# Computed volume per atom, formation energy and density of some crystals of space group P-4m2

Here we compare 14 crystals of space group P-4m2 by their volume per atom, formation energy and density. The values are not measured but calculated, with PBE in Quantum ESPRESSO 7.5. The column for mean atomic mass is included for comparison. It is fixed by the formula rather than obtained from the calculations.

| crystal | volume per atom (Å³) | formation energy (eV/atom) | density (g/cm³) | mean atomic mass (u) |
|---|---|---|---|---|
| TiAlN2 | 11.54 | −1.190 | 3.699 | 26 |
| Ti2HF | 11.50 | −1.091 | 4.178 | 29 |
| Lu2TaNbSi4O16 | 10.93 | −2.936 | 6.279 | 41 |
| MgCu2S2 | 17.56 | −0.557 | 4.076 | 43 |
| Hf3Ti5N8 | 10.51 | −1.713 | 8.758 | 55 |
| Zr2Al3Ga3 | 17.36 | −0.451 | 5.652 | 59 |
| KNaPbN2 | 21.72 | 0.538 | 4.545 | 59 |
| Na2InAuP2 | 21.76 | −0.233 | 5.338 | 70 |
| KAgPbN2 | 23.31 | 0.860 | 5.446 | 76 |
| MgCu2Te2 | 24.51 | −0.250 | 5.509 | 81 |
| Nb5VSn2 | 18.26 | −0.136 | 8.557 | 94 |
| CrFeNi3Pt3 | 13.18 | −0.174 | 13.692 | 109 |
| Ba2PbP2 | 34.23 | −0.606 | 5.276 | 109 |
| La2InAgSb4 | 28.15 | −0.654 | 7.281 | 123 |

There is a tendency for mean atomic mass and volume per atom to go together: a higher mean atomic mass generally comes with a larger volume per atom. Not every pair fits, however. For CrFeNi3Pt3 and Na2InAuP2 the mean atomic mass is 109 u and 70 u, and the volume per atom is 13.18 Å³ and 21.76 Å³, so the higher mean atomic mass here goes with the smaller volume per atom. The mean volume per atom is 11.18 Å³ for the 3 crystals that contain titanium and 21.00 Å³ for the rest of the table. The volumes from PBE are usually a little larger than measured, so the densities derived from them are a little too low. Whether all of these crystals can be made is not something calculations of this sort can settle. Some of them exist only on paper.